Listed here are 7 crystals of space group Pmmm that contain antimony with their lattice parameter a, lattice parameter b and density. The values come from calculations with PET-OMat-S, run in UPET.

| crystal | a (Å) | b (Å) | density (g/cm³) |
|---|---|---|---|
| CaLiAlSb2 | 4.318 | 5.345 | 3.1 |
| LiSbS2 | 3.416 | 3.760 | 3.5 |
| AgSbS2 | 3.572 | 3.870 | 4.8 |
| Ti2AlSb | 3.907 | 4.099 | 5.7 |
| LiLaCdSb2 | 4.254 | 4.377 | 6.3 |
| Ti4Al2BiSb | 3.939 | 4.572 | 6.5 |
| ZnInCuSb2 | 3.169 | 3.895 | 6.9 |

A larger lattice parameter a goes, on the whole, with a larger lattice parameter b. LiSbS2 runs against this tendency: its lattice parameter a of 3.416 Å is larger than that of ZnInCuSb2 (3.169 Å), yet its lattice parameter b, 3.760 Å, is smaller than the 3.895 Å of ZnInCuSb2.

CaLiAlSb2 shows the largest lattice parameter a in the table (4.318 Å), while ZnInCuSb2 shows the smallest (3.169 Å). Averaged over the 3 crystals that contain aluminium, the lattice parameter a is 4.055 Å, against 3.603 Å for the rest.